# Density, mean nearest-neighbour distance and formation energy across crystals of two elements

I ran PET-OMat-S calculations in UPET 0.3.1 for 19 crystals of two elements. The table gives their density, mean nearest-neighbour distance and formation energy. Unlike the other columns, the mean atomic mass is fixed by the formula.

```
crystal,structure,density (g/cm³),mean nearest-neighbour distance (Å),mean atomic mass (u),formation energy (eV/atom)
LiS,P6_3/mmc,1.98,2.3752,20,-0.954
RhRu5,P-6m2,12.19,2.6459,101,-0.002
WMo,Cmme,14.53,2.7420,140,-0.003
ZnN,zinc blende,5.50,1.9821,40,0.555
YIr2,cubic Laves,14.44,2.8339,158,-0.818
PdIr4,C2/m,19.85,2.7040,175,0.054
TlFe2,Cmmm,11.12,2.6324,105,0.556
CoAg,NiAs type,9.53,2.7098,83,0.437
NbRu,Cmmm,9.99,2.6682,97,-0.048
Cu7W,Fm-3m,10.33,2.6141,79,0.325
CoPd,Pmmn,10.29,2.5127,83,0.042
ZrC12,Fm-3m,4.15,1.5147,18,2.144
ZrMo,CsCl type,8.35,2.8917,94,0.077
MoGe2,I4/mmm,8.68,2.6929,80,-0.128
PdPt3,Fm-3m,18.35,2.7290,173,0.048
Ta2Ni,I4/mcm,14.90,2.5655,140,-0.238
WN,P6_3mc,16.07,2.1983,99,-0.276
CoSi,P4/mmm,6.71,2.4139,44,-0.412
PdPt2,Immm,17.77,2.7919,166,-0.033
```

Crystals with a larger mean nearest-neighbour distance mostly have a higher mean atomic mass as well. It is a tendency, not a strict rule. CoAg and Ta2Ni go against this. CoAg has the larger mean nearest-neighbour distance, 2.7098 Å against 2.5655 Å. Yet its mean atomic mass is lower, 83 u against 140 u.

CoAg and PdPt3 have nearly the same mean nearest-neighbour distance, 2.7098 Å and 2.7290 Å. Their mean atomic mass differs clearly, 83 u against 173 u. ZrMo has the largest mean nearest-neighbour distance in the table, at 2.8917 Å. ZrC12 has the smallest, at 1.5147 Å.